Electron affinity, band gap and mean nearest-neighbour distance of films with (101) faces

The table below lists the electron affinity, band gap and mean nearest-neighbour distance of 8 films with (101) faces, as calculated with PBEsol in Quantum ESPRESSO 7.5.

```
crystal          crystal structure                     film  electron affinity (eV)  band gap (eV)  mean nearest-neighbour distance (Å)
In2CdSe4(101)                I-42m                    5.2 Å                     4.9           1.33                               2.6016
TiO2(101)                 P4_2/mnm                    7.4 Å                     4.6           1.93                               1.8511
Bi2SO2(101)                 I4/mmm                    3.6 Å                     3.4           1.82                               2.2641
Bi2SeO2(101)                I4/mmm                   11.1 Å                     3.3           1.31                               2.3590
ZrO2(101)                 P4_2/nmc                    5.9 Å                     3.0           3.62                               2.0865
Zr4HfO10(101)                 I4/m                    8.5 Å                     2.5           3.91                               2.0275
Hf2N2O(101)                 I4/mmm                    7.4 Å                     2.4           2.63                               1.9985
Li3Mg4CuN4(101)                  –  12 Å, Cu at the surface                     2.3           1.17                               1.9910
```

Knowing the band gap of a crystal in this table does not allow a reliable estimate of its mean nearest-neighbour distance. The band gap ranges from 1.17 eV for Li3Mg4CuN4(101) to 3.91 eV for Zr4HfO10(101).